Calculated volumes per atom of crystals that contain potassium

Below we give the volumes per atom for 10 crystals that contain potassium, as calculated with PET-OMat-S in UPET 0.3.1. The mean atomic mass column reflects the composition only and is not a result of the calculations.

| crystal | structure | mean atomic mass (u) | volume per atom (Å³) |
|---|---|---|---|
| KPb2 | cubic Laves | 151.2 | 36.74 |
| KNbSe3 | cubic perovskite | 73.8 | 27.13 |
| KAgO | I4/mmm | 54.3 | 23.04 |
| Rb2K2PCl | R-3m | 52.6 | 43.45 |
| K3Cd2Cl7 | I4/mmm | 49.2 | 30.22 |
| K2CuSbCl6 | Fm-3m | 47.6 | 27.65 |
| KScSn2O6 | Pmm2 | 41.7 | 14.04 |
| KNaCoF4 | I4mm | 28.1 | 14.96 |
| KTiH3 | cubic perovskite | 18.0 | 12.88 |
| KBe2BO3F2 | R-3c | 17.1 | 12.47 |

The table spans volume per atom values between 12.47 Å³, for KBe2BO3F2, and 43.45 Å³, for Rb2K2PCl. A larger volume per atom mostly goes with a higher mean atomic mass in this set. Compared with KNbSe3, Rb2K2PCl has a larger volume per atom (43.45 Å³ against 27.13 Å³), yet a lower mean atomic mass (52.6 u against 73.8 u), contrary to the trend. The trend also fails for K3Cd2Cl7 relative to KAgO. For K3Cd2Cl7 we obtain a volume per atom of 30.22 Å³ and a mean atomic mass of 49.2 u, and for KAgO the values are 23.04 Å³ and 54.3 u. Thus K3Cd2Cl7 has the larger volume per atom but the lower mean atomic mass. We split the table into the 3 crystals that contain chlorine and the others. Their mean volume per atom is 33.77 Å³ and 20.18 Å³, respectively.